The following table gives the net spin moments per atom of 7 crystals of space group R-3m, as calculated in GPAW 26.7.0 with RPBE. The structures used here come from an earlier relaxation with PBE. The mean atomic mass is taken from the formula of each crystal and was not calculated.

```
crystal     net moment per atom (μB)  mean atomic mass (u)
Fe5Co3Pt2                       2.09                  84.6
NaRuO2                          0.25                  39.0
Fe5Ni3Pt2                       1.76                  84.5
Fe2Co4SiPb                      1.21                  72.8
ScIn3Fe2S8                      0.57                  54.1
CoRh                            1.18                  80.9
CaMnI2F2                        0.83                  64.5
```

The net spin moment per atom ranges from 0.25 μB for NaRuO2 to 2.09 μB for Fe5Co3Pt2. In most cases, a higher mean atomic mass goes together with a larger net spin moment per atom.

One exception: CoRh has a higher mean atomic mass than Fe2Co4SiPb (80.9 u against 72.8 u), while the net spin moment per atom of CoRh is smaller (1.18 μB against 1.21 μB). The mean net spin moment per atom is 1.41 μB for the 4 crystals that contain iron, and 0.75 μB for all the others.